## Calculated band gaps of crystals of space group Imm2

Values: band gaps of 13 crystals of space group Imm2, obtained from optB88-vdW calculations run in CP2K. The geometries come from an earlier relaxation with r2SCAN. The mean atomic mass is not a calculated result but follows from the formula.

```
crystal,band gap (eV),mean atomic mass (u)
NaLiC2,3.67,13
Na5LiC6,3.62,16
NaLi2C3,3.59,12
Zn3SeS2,1.65,57
ZrTiSnPbO6,1.64,56
YScInN3,1.20,48
Ga5AsP3N,0.47,53
HfTi2MoN2,0.00,66
Zr2NbCN2,0.00,53
Ti3MoN2,0.00,45
TaWN2,0.00,98
ZrNbSnPbO6,0.00,61
Hf3MoN2,0.00,110
```

Averaged over the 3 crystals that contain sodium, the band gap is 3.63 eV, against 0.50 eV for the remainder. Crystals with a larger band gap mostly have a lower mean atomic mass. Zn3SeS2 goes against this: its band gap is larger than that of Ti3MoN2 (1.65 eV against 0.00 eV), yet its mean atomic mass is higher (57 u against 45 u).